Here we give the energy above the bulk and mean nearest-neighbour distance for 7 single layers. These are calculated values, obtained with MACE-MPA-0+D3(BJ) in MACE.

```
crystal	energy above the bulk (J/m²)	mean nearest-neighbour distance (Å)
Bi5SbTe8Se	0.469	3.0507
Sb4Se5S	0.500	2.6729
ZrHfSe2S2	0.456	2.5927
Zr2Hf3S10	0.410	2.5433
Al2TeSe	0.244	2.5400
ZnSn3O4	0.457	2.1018
SbPO4	0.576	1.6263
```

The highest energy above the bulk in the table, 0.576 J/m², is found for SbPO4. At the other end, Al2TeSe has the lowest energy above the bulk, 0.244 J/m². Set against the energy above the bulk, the mean nearest-neighbour distance of these crystals shows no evident trend. The 3 crystals that contain antimony have a mean energy above the bulk of 0.515 J/m², compared with 0.392 J/m² for the rest.